**Crystals that contain lithium: volume per atom and minimum optical phonon frequency**

The table lists volume per atom and minimum optical phonon frequency for 7 crystals that contain lithium. We compute every value with PET-MAD-S 1.6, running UPET.

```
crystal           volume per atom (Å³)  min. optical phonon at Γ (cm⁻¹)
LiZnAl (P4mm)                     16.6                              135
Li4AsH (I4_1/a)                   15.3                               98
LiAlH4 (I4_1/a)                    8.9                               86
LiBr (wurtzite)                   24.9                               43
Li6WSnS8 (P-42m)                  27.3                               23
Li2WGeTe6 (R3)                    26.6                               19
NaLiB2Br8 (Amm2)                  32.2                              -39
```

If we scan the volume per atom column, NaLiB2Br8 comes out on top and LiAlH4 ends up at the bottom. When the volume per atom goes up, the minimum optical phonon frequency mostly goes down. LiZnAl breaks this: its volume per atom is 16.6 Å³ against 8.9 Å³ for LiAlH4, so it has the larger volume per atom, yet its minimum optical phonon frequency of 135 cm⁻¹ is higher than the 86 cm⁻¹ of LiAlH4. When a phonon frequency in the table shows up negative, read it as imaginary. An imaginary frequency means the crystal does not stay stable in this form.